# Calculated mean nearest-neighbour distance and work function of films that contain thorium

Below are 12 films that contain thorium, each with its mean nearest-neighbour distance and work function as calculated with PBEsol in the unnamed plane-wave code.

| crystal | crystal structure | film | mean nearest-neighbour distance (Å) | work function (eV) |
|---|---|---|---|---|
| ThPb(11-20) | R-3m | 8.7 Å | 3.3142 | 3.27 |
| ThAgPO(100) | P4/nmm | 7.9 Å | 2.3869 | 3.28 |
| Th2Al(101) | – | 11 Å, Th at the surface | 3.0292 | 3.31 |
| ThCo(001) | – | 8 Å, Co at the surface | 2.5563 | 3.40 |
| ThSb(001) | rock salt | 15.7 Å | 3.0982 | 3.53 |
| ThCd3(0001) | P6_3/mmc | 9.8 Å | 3.0310 | 3.59 |
| ThLa2Cd6(11-20) | – | 8 Å, La at the surface | 3.0259 | 3.69 |
| Th2Cd3Ag3(0001) | – | 10 Å, Ag at the surface | 2.9326 | 3.73 |
| ThRhSi3(100) | I4mm | 8.5 Å | 2.4917 | 3.93 |
| Th2SnSb(001) | – | 13 Å, Sn at the surface | 3.1189 | 3.97 |
| ThCd2(11-20) | – | 8 Å, Th at the surface | 3.0524 | 4.03 |
| ThSbTe(100) | P4/nmm | 4.4 Å | 3.1389 | 4.39 |

Sorting by mean nearest-neighbour distance leaves the work function without a recognizable pattern. Among the 3 crystals that contain antimony, the mean work function is 3.96 eV, against 3.58 eV for all other entries.